## Calculated work function and density of states near the Fermi level for films with (110) faces that contain germanium

Below are 9 films with (110) faces that contain germanium. For each, work function and density of states near the Fermi level were computed with PBE in VASP. Before these calculations, each structure was relaxed with PBEsol.

```
crystal        crystal structure                    film  work function (eV)  DOS within 0.2 eV of the Fermi level (states/eV per atom)
ScGe(110)                   Cmcm                  11.1 Å                2.49                                                      0.573
Li2ZnGe(110)               F-43m                   8.6 Å                3.32                                                      0.101
TiSiGe(110)                 F222                   8.4 Å                4.00                                                      0.564
WSiGe(110)                  I4mm                   9.2 Å                4.35                                                      0.591
WGe2(110)                 I4/mmm                   9.4 Å                4.38                                                      0.643
WMoGe4(110)                 Cmme                   8.1 Å                4.62                                                      0.515
CoNiSiGe(110)               Pmm2                   8.9 Å                4.74                                                      0.653
AlCoIrGe(110)                  –  8 Å, Ge at the surface                4.78                                                      0.523
BeCoNiGe(110)              F-43m                   7.7 Å                4.87                                                      0.455
```

Across these rows, work function and density of states near the Fermi level vary without a clear pattern.